## Distance to the site's neighbours and substitution energy for point defects in crystals that contain nitrogen

The table lists distance to the site's neighbours and substitution energy for 9 point defects in crystals that contain nitrogen, calculated with SevenNet-0+D3(BJ) in SevenNet 0.13.0.

```
crystal    crystal structure                            defect  mean distance to neighbours (Å)  substitution energy (eV)
AlGaIn2N4                I-4        Sn-doped, cell of 32 atoms                            2.115                      -0.2
Sc3In2N5                R-3m        Cd-doped, cell of 30 atoms                            2.390                       0.4
Sc2InN3                P-3m1        Sn-doped, cell of 36 atoms                            2.222                       0.5
Si3Ge3N8                 P-6         S-doped, cell of 28 atoms                            2.211                       1.5
TaNb2N3                   Cm        Mo-doped, cell of 36 atoms                            2.261                       1.6
GaN              zinc blende         C-doped, cell of 32 atoms                            1.953                       3.0
ScAlN2                  C2/m         C-doped, cell of 48 atoms                            2.192                       3.3
BN                         –  C-doped, sheet, cell of 32 atoms                            1.514                       4.1
Sc4AlN5                 R-3m        Cd-doped, cell of 40 atoms                            2.277                       4.4
```

Distance to the site's neighbours ranges from 1.514 Å for C-doped BN to 2.390 Å for Cd-doped Sc3In2N5. In this table, distance to the site's neighbours and substitution energy show no clear relation. Distance to the site's neighbours barely separates Sn-doped Sc2InN3 from C-doped ScAlN2 (2.222 Å, 2.192 Å). Substitution energy does: 0.5 eV against 3.3 eV. The energies given are for neutral defects and for atoms exchanged with the pure elements.